The table gives the maximum instantaneous d-shell moment and quasiparticle mass enhancement calculated for 16 crystals of three elements. The calculations were performed with w2dynamics 1.1.5 on the bands of Quantum ESPRESSO 7.5 at the PBEsol+DMFT level. The crystal structures had been relaxed beforehand with r2SCAN. The DMFT results are for the paramagnetic state at 600 K. No calculation is involved in the mean atomic mass, which is fixed by the formula of each compound.

```
crystal    structure  max. instantaneous moment of a d shell (μB)  mass enhancement  mean atomic mass (u)
Ta2NbC3        P-3m1                                        1.657             1.022                  81.8
Ta3NbN5           Cm                                        1.562             1.024                  78.4
Hf2NbN          Cmmm                                        1.726             1.060                 116.0
Al4CuRu         C2/m                                        1.385             1.067                  45.4
WMoN2           Pmm2                                        1.705             1.067                  77.0
In3NiCu         P3m1                                        0.933             1.081                  93.3
In3NiAg         P3m1                                        0.942             1.111                 102.2
TiTa2W       Heusler                                        1.643             1.113                 148.4
VW2Si6          Fmmm                                        1.802             1.129                  65.2
Mo2SiGe         Cmmm                                        1.747             1.144                  73.2
HfTi3N4         Pmmm                                        1.445             1.185                  47.3
CaNi2Ge2      I4/mmm                                        0.978             1.219                  60.5
AlNi2Cu       P4/mmm                                        0.961             1.228                  52.0
NbAl5Co4      P4/mmm                                        1.716             1.364                  46.4
Al4FeOs       Pmc2_1                                        1.734             1.447                  59.0
Al2Ni3Pt3       Fmmm                                        1.032             1.734                 101.9
```

The maximum instantaneous d-shell moment does not vary in any systematic way with the mean atomic mass for these crystals.